For each of 8 crystals that contain cadmium, we calculated the volume per atom, density and maximum zone-centre phonon frequency without LO shift with PET-OMat-S, using UPET. It should be kept in mind that such calculations cannot tell us whether every one of these crystals can actually be made. Some are known only on paper.

```
crystal             volume per atom (Å³)  density (g/cm³)  max. phonon at Γ, no LO shift (cm⁻¹)
Cd2CoTeO6 (Fm-3m)                   12.3            6.835                                749.79
Y2CdPdSn4 (P4/mmm)                  23.8            7.606                                186.81
Cd4SnSe3S2 (R-3m)                   23.4            6.182                                208.08
Na2Cd3Se4 (P-43m)                   29.4            4.386                                249.39
MgCd7Se8 (P3m1)                     29.5            5.072                                281.64
CdCuSe2 (R3m)                       24.9            5.577                                187.09
MnZnCdSe3 (Imm2)                    26.3            4.944                                214.23
K2Cd2I3Cl3 (P-4m2)                  39.1            3.356                                251.27
```

Y2CdPdSn4 has the highest density in the set, at 7.606 g/cm³, while the lowest density belongs to K2Cd2I3Cl3, at 3.356 g/cm³. In this set, a higher density generally comes with a smaller volume per atom, although the relation is not strict. The trend has exceptions. Y2CdPdSn4 has a higher density than Cd2CoTeO6 (7.606 g/cm³ against 6.835 g/cm³), yet its volume per atom, 23.8 Å³, is larger than that of Cd2CoTeO6, 12.3 Å³. The higher density of Y2CdPdSn4 despite its larger volume per atom comes from its heavier atoms. On average they weigh 108.94 u, compared with 50.73 u in Cd2CoTeO6.